The following table gives calculated mean nearest-neighbour distance, effective electron mass and density for 11 crystals of space group R-3 that contain oxygen. The calculations used r2SCAN and were carried out in VASP 6.6.1. Note for newcomers: the mean atomic mass column comes from the chemical formula, not from the calculations.

| crystal | mean nearest-neighbour distance (Å) | electron mass (mₑ) | mean atomic mass (u) | density (g/cm³) |
|---|---|---|---|---|
| CdSnO3 | 2.092 | 0.202 | 55.8 | 7.07 |
| AgSbO3 | 2.071 | 0.248 | 55.5 | 6.68 |
| CaSnO3 | 2.107 | 0.384 | 41.4 | 5.10 |
| RbSn2Sb3O12 | 1.952 | 0.388 | 48.9 | 4.86 |
| LiBiO3 | 2.092 | 0.391 | 52.8 | 7.09 |
| RbSn2As3O12 | 1.797 | 0.412 | 41.1 | 4.63 |
| InTlB2O6 | 1.546 | 0.462 | 43.7 | 6.57 |
| RbSn2P3O12 | 1.660 | 0.519 | 33.8 | 4.18 |
| RbSn2N3O12 | 1.534 | 0.718 | 30.9 | 4.63 |
| CsAlC2O6 | 1.524 | 0.740 | 28.0 | 3.54 |
| TiRuO3 | 1.992 | 1.076 | 39.4 | 6.26 |

In most rows, a higher mean atomic mass is paired with a smaller effective electron mass. Treat this as a tendency, not a rule. A counterexample: LiBiO3 (mean atomic mass 52.8 u, effective electron mass 0.391 mₑ) and CaSnO3 (mean atomic mass 41.4 u, effective electron mass 0.384 mₑ). The mean atomic mass of LiBiO3 is higher, yet its effective electron mass is larger. The largest effective electron mass in the table belongs to TiRuO3, and the smallest effective electron mass belongs to CdSnO3.